**Films that contain oxygen: electron affinity and minimum direct gap**

For 9 films that contain oxygen I calculated the electron affinity and minimum direct gap with PBE0@PBE, using GPAW. The results are in the table below. Before these calculations, the structures had been relaxed with PBEsol.

```
crystal,crystal structure,film,electron affinity (eV),minimum direct gap (eV)
Y2Si2O7(110),C2/m,10.7 Å,1.33,6.709
YNbO4(001),P2/c,13.1 Å,2.67,6.295
Mg2SnO4(010),Pbam,4.9 Å,2.61,5.661
LiAlO2(11-20),R-3m,7.0 Å,1.68,5.661
NaTaO3(11-20),R3c,8.2 Å,2.70,5.405
GeO2(100),P4_12_12,7.5 Å,3.96,5.372
Ta2O5(010),Cmmm,19.5 Å,3.77,4.444
SiGeO4(100),Pmn2_1,8.3 Å,4.94,3.740
MgCd3O4(010),Amm2,13.0 Å,4.78,2.279
```

Of all entries, SiGeO4(100) has the largest electron affinity, at 4.94 eV, and Y2Si2O7(110) has the smallest, at 1.33 eV. Sorting by electron affinity puts the crystals roughly, but not exactly, in order of falling minimum direct gap. One case against the trend: for YNbO4(001) the electron affinity is 2.67 eV and the minimum direct gap is 6.295 eV, for LiAlO2(11-20) the electron affinity is 1.68 eV and the minimum direct gap is 5.661 eV. The larger electron affinity here comes with the larger minimum direct gap.